Computed band gaps for a set of crystals of space group P-4m2

For 14 crystals of space group P-4m2, the band gaps were calculated with LDA in FLEUR MaX-R8.1. The values are given below. Prior to these calculations, all structures had been relaxed with PBE. The column of mean atomic mass was obtained from the formula alone.

| crystal | band gap (eV) | mean atomic mass (u) |
|---|---|---|
| Si3Ge | 0.28 | 39 |
| InAlN2 | 1.03 | 42 |
| GaIn2BP4 | 0.34 | 54 |
| ZrHfO4 | 4.14 | 56 |
| GaBAs2 | 0.33 | 58 |
| GaInP2 | 0.54 | 62 |
| Al2SbAs | 0.58 | 63 |
| Ga2SbAs | 0.00 | 84 |
| Cd2TeS | 0.20 | 96 |
| Cd2PbP2 | 0.00 | 99 |
| In2SbAs | 0.00 | 107 |
| Fe3Pd3Pt2 | 0.00 | 110 |
| Fe2Ni3Au3 | 0.00 | 110 |
| AlGaBi2 | 0.00 | 129 |

Where the mean atomic mass is higher, the band gap is mostly smaller. Al2SbAs and Si3Ge run against this. Al2SbAs has the higher mean atomic mass (63 u against 39 u), but its band gap, 0.58 eV, is larger than the 0.28 eV of Si3Ge.